Values of minimum direct gaps obtained for crystals that contain indium

Using FLEUR with PBEsol, the minimum direct gaps were computed for 11 crystals that contain indium. The table below summarises the results. Before these calculations, the structures had been relaxed using PBE. The mean atomic mass did not come from the calculations. It was obtained directly from the formula of each crystal. These calculations did not show whether all of the crystals could actually be made, and some of them existed only on paper.

```
crystal	structure	minimum direct gap (eV)	mean atomic mass (u)
ScAlIn2O6	P-6m2	2.23	39.76
Al4InP5	R3m	1.87	37.76
Sc3InN4	R-3m	1.60	38.21
Al3InAsP3	Pmm2	1.46	45.45
AlGaInP3	Cm	1.39	50.74
ScAlInN3	P-3m1	1.37	38.13
Al2GaInN4	P3m1	1.02	36.82
AlIn2N3	Cmc2_1	0.82	49.77
Al3Ga2In3N8	P3m1	0.52	42.31
Al2InSb3	P3m1	0.44	89.01
Sc4InN5	I4/mmm	0.18	36.47
```

The minimum direct gap and the mean atomic mass did not appear to be related in any clear way for these crystals. No crystal in the table exceeded ScAlIn2O6 in minimum direct gap (2.23 eV), and none fell below Sc4InN5 (0.18 eV). For the 6 crystals in the table that contain nitrogen, the minimum direct gap averaged 0.92 eV. The remaining crystals averaged 1.48 eV.